This table lists the band gaps of 8 crystals that contain magnesium, calculated with PBE in CP2K. These calculations start from structures that were relaxed with PBEsol beforehand. The mean atomic mass isn't a calculated result. It follows directly from the formula.

\begin{tabular}{lrr}
\hline
crystal & mean atomic mass (u) & band gap (eV) \\
\hline
MgAuPt4 (P-6) & 166.9 & 0.00 \\
MgAgHgSn (F-43m) & 112.9 & 0.00 \\
MgHfCu2Se4 (P-3m1) & 80.7 & 0.00 \\
MgNiPBr (Pmm2) & 48.5 & 0.00 \\
MgCdGe2O6 (Pmn2\_1) & 37.8 & 1.85 \\
MgZn3O4 (P4/mmm) & 35.6 & 1.29 \\
Mg3Zn2O5 (I4/mmm) & 28.4 & 2.13 \\
Mg2ZnO3 (I4/mmm) & 27.0 & 2.36 \\
\hline
\end{tabular}

For the 4 crystals that contain oxygen, the mean band gap comes to 1.91 eV. The remaining crystals average 0.00 eV. There is a general tendency here: the mean atomic mass is mostly lower where the band gap is larger. MgCdGe2O6 doesn't follow this tendency: its band gap is larger than that of MgZn3O4 (1.85 eV against 1.29 eV), yet its mean atomic mass is higher (37.8 u against 35.6 u).